Point defects in crystals that contain hydrogen compared by maximum shift of a host atom, outward shift of the neighbours, density of states near the Fermi level and defect formation energy

Using the unnamed code, the maximum shift of a host atom, outward shift of the neighbours, density of states near the Fermi level and defect formation energy of 8 point defects in crystals that contain hydrogen were calculated with PBEsol. The results are set out in the table below.

```
crystal,crystal structure,defect,max. shift of a host atom (Å),mean outward shift of neighbours (Å),DOS within 0.4 eV of the Fermi level (states/eV per atom),defect formation energy (eV)
BaCdSnH2,P3m1,"Sn-on-Cd antisite, cell of 40 atoms",0.3,-0.272,0.1,0.593
HfH2,I4/mmm,"H vacancy, cell of 23 atoms",0.0,-0.030,0.2,0.801
ZrHfH4,Imma,"H vacancy (next to 6 H, 3 Hf and 1 Zr), cell of 23 atoms",0.0,-0.014,0.2,0.921
AcH2,fluorite,"Ac vacancy, cell of 47 atoms",0.3,0.307,0.3,1.478
Th2AlH4,I4/mcm,"Al vacancy, cell of 41 atoms",0.1,-0.006,0.4,1.864
ThCu2H2,P6/mmm,"H vacancy, cell of 29 atoms",0.1,0.055,0.5,0.539
ZrTiH2,Pmmm,"Zr-on-Ti antisite, cell of 32 atoms",0.1,0.118,0.6,-0.062
Ti2WMoH2,Cm,"W-on-Mo antisite, cell of 24 atoms",0.0,0.011,0.6,0.107
```

No crystal in the table exceeds the Ac vacancy in AcH2 in outward shift of the neighbours, which reaches 0.307 Å there, and none falls below the Sn-on-Cd antisite in BaCdSnH2, at -0.272 Å. As a rule, though not always, the crystals whose density of states near the Fermi level is higher are also those whose outward shift of the neighbours is larger. Not every pair fits, however. For the W-on-Mo antisite in Ti2WMoH2 and the Ac vacancy in AcH2 the density of states near the Fermi level is 0.6 states/eV per atom and 0.3 states/eV per atom, and the outward shift of the neighbours is 0.011 Å and 0.307 Å, so the higher density of states near the Fermi level here goes with the smaller outward shift of the neighbours.

Each defect is taken to be neutral, and its energy is calculated for atoms exchanged with the pure elements.